### Fermi velocities for a set of crystals of space group R-3m

Using GPAW at the MS2 level, we obtained the Fermi velocities of 13 crystals of space group R-3m, as listed below. The crystal structures used here had previously been relaxed with r2SCAN. From the formula alone, the mean atomic mass is fixed, so it is not a computed result.

| crystal | mean Fermi velocity (×10⁵ m/s) | mean atomic mass (u) |
|---|---|---|
| GaHgSe2 | 11.08 | 107.06 |
| HfTaC2 | 7.62 | 95.87 |
| ZrNbC2 | 6.56 | 52.04 |
| TiNbC2 | 6.45 | 41.20 |
| GaInSe2 | 5.56 | 85.62 |
| TaCu | 5.30 | 122.25 |
| NaTaAs2 | 5.19 | 88.45 |
| NbVC2 | 4.96 | 41.97 |
| HfW | 4.62 | 181.17 |
| HfAlC2 | 4.62 | 57.37 |
| TaWSi2 | 4.62 | 105.24 |
| SiSn | 4.23 | 73.40 |
| TaMoSi2 | 3.76 | 83.27 |

Of all entries, GaHgSe2 has the highest Fermi velocity (11.08 ×10⁵ m/s) and TaMoSi2 the lowest (3.76 ×10⁵ m/s). Within this set, the Fermi velocity shows no evident dependence on the mean atomic mass. The mean atomic mass hardly distinguishes GaHgSe2 (107.06 u) from TaWSi2 (105.24 u), but the Fermi velocity does, at 11.08 ×10⁵ m/s and 4.62 ×10⁵ m/s.